# Calculated lattice parameter a and elastic constant C33, crystals of space group R3m

Calculations with PET-MAD-S 1.6+D3(BJ) in UPET 0.3.1 gave the lattice parameter a and elastic constant C33 of 19 crystals of space group R3m, which are listed in the table. The column of mean atomic mass was derived from the chemical formula alone and was not calculated.

```
crystal	a (Å)	C33 (GPa)	mean atomic mass (u)
GaInTe2	4.187	29.45	109.94
SiPbP2	3.748	29.73	74.31
Bi3SbTe3Se3	4.245	40.20	136.84
MoAsF	3.048	44.27	63.29
Bi3SbS6	4.000	44.66	94.11
BiSbS3	3.968	45.95	85.38
LiGaTeS	4.085	63.53	59.08
CsLaNF	3.827	72.27	76.21
Mg7Se3S4	4.076	86.71	38.23
AlGa3TlSb5	4.391	96.18	104.93
ZnHgSeS	4.034	114.38	94.25
Zn2Cd2SeS3	3.998	116.48	66.34
In6BAs7	4.176	129.64	87.44
AlGa4As5	3.990	138.07	68.05
Al5AsP4	3.881	161.85	33.37
AlGa4P5	3.838	169.19	46.07
Al2CS	3.430	204.49	24.51
Al2PN	3.421	298.74	24.74
Al4GaN5	3.099	449.02	24.77
```

A higher elastic constant C33 tended to go with a lower mean atomic mass in this table. ZnHgSeS and MoAsF did not fit this. The elastic constant C33 of ZnHgSeS was higher (114.38 GPa against 44.27 GPa), but its mean atomic mass, 94.25 u, was higher than the 63.29 u of MoAsF. Al4GaN5 came out with the highest elastic constant C33 (449.02 GPa), while GaInTe2 had the lowest (29.45 GPa).